For 8 crystals of space group Im-3m that contain chlorine we tabulate the density and lattice parameter a. These are computed results, obtained with PBE using VASP 6.6.1. Unlike the other columns, the mean atomic mass is fixed by the formula and was not computed. Densities from PBE are usually slightly too low, because the volumes it gives are slightly larger than measured.

```
crystal	density (g/cm³)	mean atomic mass (u)	a (Å)
Hf4Cl	11.18	149.88	6.062
Hf4Cl3	9.99	117.19	6.484
Ag4Cl	6.56	93.39	6.183
Zr7Cl	6.24	84.25	7.107
ZnCl4	2.96	41.44	6.146
Si4Cl	2.48	29.56	5.832
K4BeCl3	1.86	33.97	7.850
Li5Cl3	1.54	17.63	6.749
```

The mean atomic mass and the density tend to rise together: a higher mean atomic mass mostly goes with a higher density. Compare K4BeCl3 with Si4Cl. The mean atomic mass is 33.97 u for K4BeCl3 and 29.56 u for Si4Cl, so K4BeCl3 has the higher mean atomic mass, but its density is lower: 1.86 g/cm³ against 2.48 g/cm³. Density is mean atomic mass divided by volume per atom. For K4BeCl3 the volume per atom is 30.2 Å³, larger than the 19.8 Å³ of Si4Cl, and this is why K4BeCl3 ends up less dense even with the heavier atoms. Of the crystals listed, Hf4Cl has the highest density (11.18 g/cm³) and Li5Cl3 the lowest (1.54 g/cm³).